The table lists shear modulus, bulk modulus and density for 14 crystals of two elements. All values were calculated with rVV10 in the unnamed plane-wave code.

```
crystal,shear modulus (GPa),bulk modulus (GPa),density (g/cm³)
PbSe (I4/mmm),27.4,48.82,7.813
CdTe (rock salt),18.9,47.64,6.816
SnO (rock salt),27.6,94.61,6.565
SnTe (Pnma),11.3,23.84,5.998
Te5Se (C2),15.4,27.54,5.828
CdI2 (P3m1),8.8,20.49,5.549
MoSe3 (Cmcm),20.6,35.44,5.433
TeSe5 (C2),14.3,26.32,5.127
NiO2 (P6_3mc),45.0,80.26,5.001
SnI2 (R-3m),7.4,17.18,4.951
NiCl2 (R-3m),16.3,32.47,3.571
ZnCl2 (R-3m),12.2,28.44,3.489
CO2 (Pa-3),4.8,11.19,1.751
CS2 (Pa-3),3.3,8.86,1.647
```

Where the bulk modulus is higher, the shear modulus is mostly higher too. CdTe and MoSe3 go against this tendency. CdTe has the higher bulk modulus of the two (47.64 GPa against 35.44 GPa). Yet its shear modulus is lower: 18.9 GPa against 20.6 GPa.